### Results for crystals that contain strontium: mean nearest-neighbour distance, band gap and effective electron mass

Calculated values of mean nearest-neighbour distance, band gap and effective electron mass follow for 7 crystals that contain strontium. Method: PBEsol. Program: CP2K 2026.2. Note on the mass column: it is taken from the formula and was not calculated.

```
crystal       structure  mean atomic mass (u)  mean nearest-neighbour distance (Å)  band gap (eV)  electron mass (mₑ)
SrCaZr2O6          Imm2                  40.6                                 2.16          3.650                 0.7
BaSrZr2O6          Amm2                  50.3                                 2.23          3.130                 0.6
Sr2H3NO6          P-62m                  24.0                                 1.35          2.690                 2.3
BaSr2Ti2SnO9       P3m1                  44.7                                 2.13          2.456                 1.1
SrMgBr4          P4/mmm                  71.9                                 3.02          1.784                 0.3
SrCa2AsBr3       P4/mmm                  68.9                                 2.98          1.171                 0.4
BaSr2CaSb2O        I4mm                  87.5                                 2.83          0.761                 0.2
```

The trend is negative. Crystals whose effective electron mass is larger usually show a lower mean atomic mass. BaSr2Ti2SnO9 and SrCaZr2O6 go against this. BaSr2Ti2SnO9 has the larger effective electron mass (1.1 mₑ against 0.7 mₑ), yet its mean atomic mass is higher: 44.7 u against 40.6 u. Grouped by whether they contain calcium: mean effective electron mass is 0.4 mₑ for the 3 that do and 1.1 mₑ for those that do not.